The table below lists the surface energy, band gap and mean nearest-neighbour distance of 8 films that contain zinc, all calculated with r2SCAN in VASP.

```
crystal            crystal structure    film  surface energy (J/m²)  band gap (eV)  mean nearest-neighbour distance (Å)
MgZn2CdO4(010)                  Amm2  11.8 Å                  2.581           0.00                                1.946
Sr4MgZnN4(100)                  Cmmm   8.1 Å                  0.549           0.51                                2.164
Zn5HgTe6(010)                     Cm  19.5 Å                  0.310           1.55                                2.640
ZnCd2TeSe2(11-20)               P3m1   6.6 Å                  0.368           1.91                                2.542
MgZnO2(001)                 I4_1/amd   8.5 Å                  0.943           1.93                                2.097
ZnSe(10-10)                 wurtzite   6.9 Å                  0.371           2.37                                2.375
MgZn2Te3(11-20)                 P3m1   8.7 Å                  0.318           2.53                                2.630
CaZnF4(001)                   I4_1/a   5.5 Å                  0.594           5.82                                1.970
```

On the whole, mean nearest-neighbour distance and surface energy move in opposite directions here: a larger mean nearest-neighbour distance usually comes with a lower surface energy. The trend does not hold for MgZnO2(001) and CaZnF4(001). MgZnO2(001) has a larger mean nearest-neighbour distance than CaZnF4(001) (2.097 Å and 1.970 Å). Its surface energy of 0.943 J/m² is still higher than the 0.594 J/m² of CaZnF4(001). Similar mean nearest-neighbour distance does not guarantee similar surface energy: MgZn2CdO4(010) has 1.946 Å and 2.581 J/m², while CaZnF4(001) has 1.970 Å and 0.594 J/m².